We have now calculated the densities of states near the Fermi level for 10 crystals of three elements, using LDA in VASP 6.6.1, and the results are collected in the table. For the geometry, we relied on structures relaxed earlier with PBE. The mean atomic mass is given by the formula of each crystal and is not an output of the calculations.

| crystal | mean atomic mass (u) | DOS within 0.2 eV of the Fermi level (states/eV per atom) |
|---|---|---|
| TiNbCo4 (F-43m) | 62.75 | 1.599 |
| Ca2ZnPt (Amm2) | 85.15 | 0.565 |
| Ir4SiGe (P-6m2) | 144.93 | 0.517 |
| Pd3GeSn2 (R-3m) | 104.88 | 0.427 |
| Ti2Si3Ge (C2) | 42.10 | 0.382 |
| Ti2CN (R-3m) | 30.44 | 0.341 |
| Cu3AuSn4 (C2/m) | 107.81 | 0.334 |
| InCuAg (P3m1) | 95.41 | 0.278 |
| Co2NiSi6 (Immm) | 38.34 | 0.245 |
| W3Si5Ge (Fmm2) | 84.95 | 0.109 |

At the top end of the density of states near the Fermi level column is TiNbCo4 (1.599 states/eV per atom), and at the bottom end is W3Si5Ge (0.109 states/eV per atom). Across these crystals, the mean atomic mass does not follow the density of states near the Fermi level in any obvious direction. Splitting the table, we find a mean density of states near the Fermi level of 0.774 states/eV per atom for the 3 crystals that contain titanium and 0.354 states/eV per atom for the others.